In the table, 8 yttrium-doped crystals that contain oxygen appear with their distance to the site's neighbours and change in volume per atom. Each value was calculated with PET-OMat-S in UPET.

```
crystal    crystal structure                     defect  mean distance to neighbours (Å)  change in volume (%)
MgZnO2                    Cm  Y-doped, cell of 36 atoms                             2.15                  3.18
VO2                 P4_2/mnm  Y-doped, cell of 24 atoms                             2.20                  5.10
Li6Hf2O7                C2/c  Y-doped, cell of 30 atoms                             2.25                  2.79
Bi2SeO2               I4/mmm  Y-doped, cell of 25 atoms                             2.28                 -0.72
La2SO2                 P-3m1  Y-doped, cell of 30 atoms                             2.30                 -1.36
BaO2                  I4/mmm  Y-doped, cell of 24 atoms                             2.62                 -0.32
SrGe2PbO6             P4/mmm  Y-doped, cell of 40 atoms                             2.64                  0.40
BaTiO3                  Amm2  Y-doped, cell of 40 atoms                             2.80                 -2.09
```

The change in volume per atom was largest for Y-doped VO2 and smallest for Y-doped BaTiO3, with values of 5.10 % and -2.09 %. Crystals with a larger change in volume per atom mostly had a smaller distance to the site's neighbours, though the tendency was not strict. This did not hold for Y-doped SrGe2PbO6 and Y-doped Bi2SeO2. Although the change in volume per atom was larger for Y-doped SrGe2PbO6 (0.40 %) than for Y-doped Bi2SeO2 (-0.72 %), the distance to the site's neighbours of Y-doped SrGe2PbO6 (2.64 Å) was larger than that of Y-doped Bi2SeO2 (2.28 Å).